# Poisson's ratio, formation energy and Young's modulus of crystals of space group Cm

For 10 crystals of space group Cm, the Poisson's ratio, formation energy and Young's modulus were calculated with PET-OMAD-S using UPET 0.3.1, and the results are given below.

| crystal | Poisson's ratio | formation energy (eV/atom) | Young's modulus (GPa) |
|---|---|---|---|
| ZnCd3Hg4Te8 | 0.355 | -0.252 | 35.44 |
| Mg5HgSe2S4 | 0.373 | -1.160 | 40.32 |
| Mg4TeS3 | 0.360 | -1.236 | 40.75 |
| Cd2Cu4Sn2Te7S | 0.343 | -0.181 | 47.20 |
| ZnCd6S7 | 0.362 | -0.654 | 50.64 |
| MgZn4HgSe2S4 | 0.338 | -0.754 | 62.45 |
| Al7InSb2As2P4 | 0.285 | -0.337 | 85.13 |
| Ga4In2As3P3 | 0.273 | -0.281 | 89.36 |
| ScAl2B5As8 | 0.271 | 0.049 | 109.59 |
| W5Mo2C7 | 0.222 | -0.232 | 591.27 |

Where the formation energy is higher, the Poisson's ratio is mostly lower. The tendency does not hold for Cd2Cu4Sn2Te7S and Ga4In2As3P3. Although the formation energy of Cd2Cu4Sn2Te7S, -0.181 eV/atom, is higher than that of Ga4In2As3P3, -0.281 eV/atom, its Poisson's ratio of 0.343 is higher than the 0.273 of Ga4In2As3P3. Averaged over the 3 crystals that contain magnesium, the formation energy is -1.050 eV/atom. For the rest it is -0.270 eV/atom.